We calculate density and band gap for 14 crystals of space group R-3 with PBEsol, using GPAW, and list them below.

<table>
<tr><th>crystal</th><th>density (g/cm³)</th><th>band gap (eV)</th></tr>
<tr><td>TiGeO3</td><td>4.0</td><td>1.0</td></tr>
<tr><td>Sb3Se8</td><td>5.8</td><td>0.0</td></tr>
<tr><td>Ge</td><td>5.9</td><td>0.0</td></tr>
<tr><td>Na2BiPO6</td><td>5.9</td><td>0.7</td></tr>
<tr><td>Mo6SbS8</td><td>6.0</td><td>0.0</td></tr>
<tr><td>MnSnO3</td><td>6.2</td><td>0.0</td></tr>
<tr><td>Mo6PbS8</td><td>6.3</td><td>0.0</td></tr>
<tr><td>CdPtF6</td><td>6.4</td><td>2.2</td></tr>
<tr><td>CoSnO3</td><td>6.7</td><td>0.0</td></tr>
<tr><td>La2MgBiO6</td><td>7.2</td><td>0.0</td></tr>
<tr><td>MnMo6Se8</td><td>7.2</td><td>0.0</td></tr>
<tr><td>TaAg2SbO6</td><td>8.6</td><td>1.7</td></tr>
<tr><td>Pd3PtAs8</td><td>8.6</td><td>0.0</td></tr>
<tr><td>Pd2PtTe6</td><td>9.1</td><td>0.0</td></tr>
</table>

- Of all entries, TiGeO3 shows the lowest density, 4.0 g/cm³, and Pd2PtTe6 the highest density, 9.1 g/cm³.
- No clear trend links band gap to density in this table.
- Splitting the table gives a mean density of 8.0 g/cm³ for the 3 crystals that contain platinum and 6.3 g/cm³ for the rest.